### Crystals of three elements: minimum direct gap and volume per atom

Using VASP 6.6.1, the minimum direct gap and volume per atom were calculated at the PBE level for 15 crystals of three elements, and the values are summarised in the following table.

| crystal | minimum direct gap (eV) | volume per atom (Å³) |
|---|---|---|
| ScGaN2 (P-3m1) | 1.006 | 10.670 |
| NaLiO (P6_3/mmc) | 2.872 | 10.890 |
| Mg4CdO5 (I4/m) | 2.963 | 10.520 |
| LaScF6 (P-3m1) | 5.159 | 15.248 |
| ScAlN2 (P4/mmm) | 0.726 | 10.204 |
| K4I2O (I4/mmm) | 1.285 | 36.386 |
| Zn5CdO6 (P-4m2) | 0.339 | 13.084 |
| HfTiO4 (Pmmn) | 2.264 | 10.705 |
| ZnCd5S6 (C2/m) | 0.698 | 20.543 |
| LiCdF3 (cubic perovskite) | 4.258 | 17.226 |
| CuAuI2 (P3m1) | 0.298 | 31.269 |
| KSrI3 (P4/mbm) | 3.455 | 49.845 |
| SnPbF4 (P2_1) | 3.605 | 19.137 |
| LiAlSe2 (R3m) | 0.732 | 23.761 |
| Mg2AsF (R3m) | 1.008 | 19.013 |

The largest minimum direct gap in the table is that of LaScF6 (5.159 eV), and the smallest is that of CuAuI2 (0.298 eV). No clear relationship between the volume per atom and the minimum direct gap is apparent in this table. The volume per atom of ScGaN2 (10.670 Å³) is close to that of Mg4CdO5 (10.520 Å³), whereas their minimum direct gaps differ appreciably (1.006 eV and 2.963 eV).